# Calculated electron affinity, minimum direct gap and ionisation energy for sheets that contain molybdenum

Here are calculated electron affinity, minimum direct gap and ionisation energy for 6 sheets that contain molybdenum. The calculations were done with rev-vdW-DF2 in CP2K 2026.2. All structures come from an earlier relaxation with PBE+D3(BJ).

| crystal | form | electron affinity (eV) | minimum direct gap (eV) | ionisation energy (eV) |
|---|---|---|---|---|
| WMoTe4 | single layer | 3.6 | 1.2 | 4.8 |
| NbReMo2S8 | single layer | 4.5 | 1.2 | 5.6 |
| WMoSe4 | 2 layers | 3.9 | 1.3 | 5.0 |
| MoSe2 | single layer | 3.9 | 1.6 | 5.4 |
| MoS2 | 2 layers | 4.4 | 1.8 | 5.6 |
| W2MoS6 | single layer | 4.1 | 1.9 | 5.9 |

Sorting by ionisation energy puts the crystals roughly, but not exactly, in order of rising minimum direct gap. One case against the trend: for NbReMo2S8 the ionisation energy is 5.6 eV and the minimum direct gap is 1.2 eV, for WMoSe4 the ionisation energy is 5.0 eV and the minimum direct gap is 1.3 eV. The higher ionisation energy here comes with the smaller minimum direct gap. Mean minimum direct gap: 1.6 eV for the 3 crystals that contain sulfur, 1.4 eV for all others.